Densities of states near the Fermi level of crystals of two elements

We calculate the densities of states near the Fermi level of 8 crystals of two elements with PBEsol+SOC in FLEUR and collect the values in the table below. Before these calculations, PBEsol relaxes the crystal structures. The mean atomic mass is not a result of the calculations but follows from the formula.

| crystal | mean atomic mass (u) | DOS within 0.2 eV of the Fermi level (states/eV per atom) |
|---|---|---|
| IrW (Pmma) | 188.0 | 0.623 |
| LaH2 (rutile) | 47.0 | 0.505 |
| TiN (rock salt) | 30.9 | 0.402 |
| Pt3Pb (Cu3Au type) | 198.1 | 0.326 |
| SnAs (rock salt) | 96.8 | 0.323 |
| LaH2 (fluorite) | 47.0 | 0.319 |
| InAu3 (P-6m2) | 176.4 | 0.264 |
| ZrC (rock salt) | 51.6 | 0.149 |

- The density of states near the Fermi level and the mean atomic mass show no clear relation in this table.
- Pt3Pb and SnAs match closely in density of states near the Fermi level, 0.326 states/eV per atom against 0.323 states/eV per atom, but not in mean atomic mass, 198.1 u against 96.8 u.
- Of all entries, IrW reaches the highest density of states near the Fermi level (0.623 states/eV per atom), while ZrC stays at the lowest (0.149 states/eV per atom).